# Calculated maximum gap near the Fermi level and maximum atomic spin moment for point defects in crystals that contain nitrogen

We calculated the maximum gap near the Fermi level and maximum atomic spin moment of 7 point defects in crystals that contain nitrogen with PW91, using VASP 6.6.1. The table collects the results. Structure relaxation was done separately, with PBE.

| crystal | crystal structure | defect | max. gap near the Fermi level (eV) | max. spin moment of an atom (μB) |
|---|---|---|---|---|
| Si3N4 | P6_3/m | 12.5% C | 2.923 | 0.3 |
| TaNbAl2N4O2 | P1 | 25% C | 1.300 | 0.3 |
| Mg2SiSnN4 | I-4 | C-doped, cell of 40 atoms | 1.142 | 0.3 |
| ScAl2N3 | P-3m1 | C-doped, cell of 36 atoms | 1.926 | 0.2 |
| Li2CN2 | I4/mmm | Si-doped, cell of 45 atoms | 2.090 | 0.2 |
| Si3Ge3N8 | P-6 | N vacancy (next to 3 Ge), cell of 27 atoms | 1.579 | 0.1 |
| Ge3N4 | I-43d | Al-doped, cell of 28 atoms | 1.500 | 0.1 |

The maximum gap near the Fermi level ranges from 1.142 eV for C-doped Mg2SiSnN4 up to 2.923 eV for Si3N4 with 12.5% C. Knowing the maximum atomic spin moment of a crystal in this table tells us little about its maximum gap near the Fermi level.